Calculated density, effective hole mass and volume per atom of crystals that contain scandium

Using GPAW, we computed the density, effective hole mass and volume per atom of 9 crystals that contain scandium at the PBEsol level. The results are listed in the table. The mean atomic mass is included for reference and is fixed by the formula, independent of the calculations.

```
crystal            mean atomic mass (u)  density (g/cm³)  hole mass (mₑ)  volume per atom (Å³)
ScCu3Se3 (R-3)                     67.5              6.3             0.3                  17.9
ScAlInN3 (P3m1)                    38.1              5.9             0.7                  10.7
LuScAl2O6 (P-6m2)                  37.0              5.2             0.9                  11.8
Sc2Si2O7 (Fd-3m)                   23.5              4.3             1.4                   9.1
Sc2O3 (P-3m1)                      27.6              4.2             0.8                  10.8
K2ScTlBr6 (Fm-3m)                  80.7              3.6             0.6                  36.9
ScCuS2 (R-3m)                      43.2              3.4             0.4                  21.2
Mg2ScCuS4 (I-42m)                  35.7              2.8             1.8                  21.5
KScF4 (I-4m2)                      26.7              2.7             3.8                  16.2
```

The effective hole mass and the mean atomic mass are inversely correlated: where the effective hole mass is larger, the mean atomic mass is usually lower. Comparing LuScAl2O6 and Sc2O3 shows a deviation from this behaviour, since LuScAl2O6 combines a larger effective hole mass (0.9 mₑ against 0.8 mₑ) with a mean atomic mass that is higher (37.0 u against 27.6 u). With an effective hole mass of 3.8 mₑ, KScF4 stands at the upper end of the range, while ScCu3Se3, at 0.3 mₑ, marks the lower end.